Calculated distance to the site's neighbours and substitution energy of titanium-doped crystals

We calculated the distance to the site's neighbours and substitution energy of 12 titanium-doped crystals with PET-MAD-S 1.6, using UPET, and collect the results here.

| crystal | crystal structure | defect | mean distance to neighbours (Å) | substitution energy (eV) |
|---|---|---|---|---|
| Zr3Ta2C5 | R-3m | Ti-doped, cell of 30 atoms | 2.26 | 0.25 |
| Hf4CN3 | Pm-3m | Ti-doped, cell of 32 atoms | 2.26 | −0.02 |
| ScAl2 | cubic Laves | Ti-doped, cell of 24 atoms | 3.12 | 0.68 |
| Ta2O5 | Cmmm | Ti-doped, +0.8% biaxial strain in the (001) plane, cell of 42 atoms | 2.00 | 1.37 |
| Ta2NbIr | Heusler | Ti-doped, cell of 32 atoms | 2.78 | 0.31 |
| MgZn2 | cubic Laves | Ti-doped, cell of 24 atoms | 2.98 | −0.19 |
| YSb | rock salt | Ti-doped, cell of 32 atoms | 2.95 | 2.48 |
| Mo | bcc | Ti-doped, cell of 32 atoms | 2.75 | −0.89 |
| Sc4AlN5 | I4/m | Ti-doped, cell of 30 atoms | 2.14 | 0.40 |
| VMo3N4 | P-3m1 | Ti-doped, cell of 32 atoms | 2.14 | −1.17 |
| ZrTaN2 | P-6m2 | Ti-doped, cell of 36 atoms | 2.24 | 0.13 |
| TaNb4N5 | P-6m2 | Ti-doped, cell of 40 atoms | 2.23 | −1.17 |

Across the table, the distance to the site's neighbours does not follow the substitution energy in any obvious way. In this table, Ti-doped ScAl2 has the largest distance to the site's neighbours, at 3.12 Å, and Ti-doped Ta2O5 the smallest, at 2.00 Å. For the defect energies, the defects are neutral and atoms are exchanged with the pure elements.